For 10 crystals that contain copper, the density and Young's modulus were calculated in SevenNet 0.13.0 at the SevenNet-l3i5 level and are listed below.

```
crystal,structure,density (g/cm³),Young's modulus (GPa)
AlCoCu,half-Heusler,5.8,50.14
Zr2CoCu,Pm,7.4,45.52
Cu2S,antifluorite,6.2,38.32
AlInCu2O4,P2/m,5.7,141.56
CuBi2O6,P4_2/mnm,7.9,83.70
CdCu2SnO4,P-3m1,5.8,61.24
Al5Co2Cu3,P4/mmm,5.8,100.40
Cu6PtRh,P-6m2,11.1,118.56
Ni2CuGe2,Pmma,8.2,119.83
Ni2CuPdSn4,P2/m,8.5,56.25
```

No clear relation between density and Young's modulus shows up in this table. Splitting the table, the 3 crystals that contain aluminium average 5.8 g/cm³ in density, while the remaining ones average 7.9 g/cm³.